## Fermi velocity and lattice parameter a for a set of crystals of the Cu3Au type

Using VASP with AM05, we calculated the Fermi velocity and lattice parameter a of 9 crystals of the Cu3Au type. The results are tabulated here. Mean atomic mass is derived from composition, not from the calculations.

| crystal | mean Fermi velocity (×10⁵ m/s) | a (Å) | mean atomic mass (u) |
|---|---|---|---|
| YPt3 | 4.15 | 4.054 | 169 |
| YPb3 | 6.45 | 4.812 | 178 |
| TaCo3 | 2.49 | 3.582 | 89 |
| YNi3 | 2.24 | 3.793 | 66 |
| V3Pd | 2.76 | 3.776 | 65 |
| LaPd3 | 7.25 | 4.148 | 115 |
| V3Ag | 2.42 | 3.820 | 65 |
| ScAl3 | 7.20 | 4.071 | 31 |
| HfRh3 | 4.32 | 3.881 | 122 |

Crystals with a higher Fermi velocity tend to have a larger lattice parameter a as well. For TaCo3 and YNi3, the trend is reversed: 2.49 ×10⁵ m/s against 2.24 ×10⁵ m/s in Fermi velocity, but 3.582 Å against 3.793 Å in lattice parameter a, so the lattice parameter a of TaCo3 is smaller. V3Pd and V3Ag also deviate from this trend. Although V3Pd has the higher Fermi velocity (2.76 ×10⁵ m/s against 2.42 ×10⁵ m/s for V3Ag), its lattice parameter a is smaller, at 3.776 Å compared with 3.820 Å. With 7.25 ×10⁵ m/s, the Fermi velocity of LaPd3 is the highest in the set. At the other end, YNi3 has 2.24 ×10⁵ m/s.